For 11 crystals with the zinc-blende structure, the band gap and estimated Vickers hardness come from calculations with PBE+D3 in VASP. The table collects them.

```
crystal  band gap (eV)  estimated Vickers hardness (GPa)
InAs             0.000                              3.69
GaSb             0.000                              4.47
InSb             0.000                              3.01
GaAs             0.305                              6.27
SnC              0.665                             12.85
BAs              1.184                             19.23
BP               1.221                             25.13
AlSb             1.238                              4.45
SiC              1.362                             28.73
AlAs             1.468                              6.05
BN               4.458                             58.84
```

The estimated Vickers hardness is highest for BN (58.84 GPa) and lowest for InSb (3.01 GPa). Crystals with a higher estimated Vickers hardness mostly have a larger band gap as well.

GaAs and AlSb break the tendency. With 6.27 GPa, GaAs has a higher estimated Vickers hardness than AlSb, which has 4.45 GPa. Yet the band gap of GaAs, 0.305 eV, is smaller than that of AlSb, 1.238 eV. BAs and AlAs also break the trend. BAs has the higher estimated Vickers hardness (19.23 GPa against 6.05 GPa), but its band gap is smaller (1.184 eV against 1.468 eV). Consider the series AlSb 4.45 GPa, GaSb 4.47 GPa, InSb 3.01 GPa. One element moves down its group, but the estimated Vickers hardness does not follow a single direction.